The table lists Young's modulus, Grüneisen parameter, entropy at 298 K and formation energy for 13 crystals that contain titanium. All values were calculated with PET-OMAD-S in UPET.

```
crystal,structure,Young's modulus (GPa),Grüneisen parameter at 300 K,entropy at 298 K (J/(K·mol of atoms)),formation energy (eV/atom)
HfTi3C4,Pm-3m,357.58,1.6,15.4,-0.8940
Ti2NbCN2,I4mm,409.81,1.6,16.2,-1.4329
Hf2TiC3,Immm,389.90,1.6,18.7,-0.9406
TiNbMo2,Heusler,99.20,1.7,31.1,-0.0837
Ti2NbB6,R-3m,516.25,1.5,10.5,-1.0287
Ti3Ru2Os,P-3m1,278.35,1.8,27.5,-0.7236
HfTi2C3,I4/mmm,399.93,1.5,16.3,-0.9043
TiNbRu2,Heusler,193.39,1.9,31.1,-0.4574
HfTiN2,P4/mmm,399.23,1.5,19.2,-1.9231
Ti3InC,Pm-3m,201.04,1.4,24.3,-0.6300
TiV2B6,R-3m,531.32,1.7,10.2,-0.9041
TiSi2,Fddd,245.19,1.6,21.2,-0.6714
Ti3PbB,Pm-3m,174.35,1.0,27.1,-0.4068
```

Where the Young's modulus is higher, the formation energy is mostly lower. TiV2B6 and HfTiN2 go against this. TiV2B6 has the higher Young's modulus (531.32 GPa against 399.23 GPa) but the higher formation energy (-0.9041 eV/atom against -1.9231 eV/atom). In Young's modulus, HfTi2C3 and HfTiN2 are close, at 399.93 GPa and 399.23 GPa. In formation energy they are far apart, at -0.9043 eV/atom and -1.9231 eV/atom.